Substitution energy, change in volume per atom and distance to the site's neighbours of vanadium-doped crystals

For 11 vanadium-doped crystals I computed substitution energy, change in volume per atom and distance to the site's neighbours at the MACE-MPA-0 level in MACE 0.3.16. The table gives the values.

| crystal | crystal structure | defect | substitution energy (eV) | change in volume (%) | mean distance to neighbours (Å) |
|---|---|---|---|---|---|
| ZrSiC2 | P3m1 | V-doped, cell of 32 atoms | -0.183 | 0.48 | 2.020 |
| Hf2Nb3WN6 | P3m1 | V-doped, cell of 48 atoms | -1.764 | -0.52 | 2.166 |
| BeAg2SnS4 | I-4 | V-doped, cell of 32 atoms | -0.934 | -1.70 | 2.221 |
| ZrTiNbN3 | I4mm | V-doped, cell of 30 atoms | 1.404 | 0.01 | 2.221 |
| MgMnS3 | R-3 | V-doped, cell of 30 atoms | -0.704 | 0.61 | 2.379 |
| FeCo2Si | Heusler | V-doped, cell of 32 atoms | -0.239 | 0.10 | 2.422 |
| Re4As6S3 | R3m | V-doped, cell of 26 atoms | -0.295 | -0.41 | 2.571 |
| W2MoSi6 | C222 | V-doped, cell of 36 atoms | -0.227 | -0.47 | 2.584 |
| TiAl4Cu | P4/nmm | V-doped, cell of 24 atoms | 0.541 | -1.03 | 2.742 |
| HgTe | P3_121 | V-doped, cell of 24 atoms | 0.423 | -2.83 | 2.744 |
| TiAl6W | P4/mmm | V-doped, cell of 32 atoms | -0.324 | 0.14 | 2.749 |

Comparing the substitution energy with the distance to the site's neighbours, I find no consistent pattern. The highest substitution energy in the table belongs to V-doped ZrTiNbN3 (1.404 eV), the lowest to V-doped Hf2Nb3WN6 (-1.764 eV).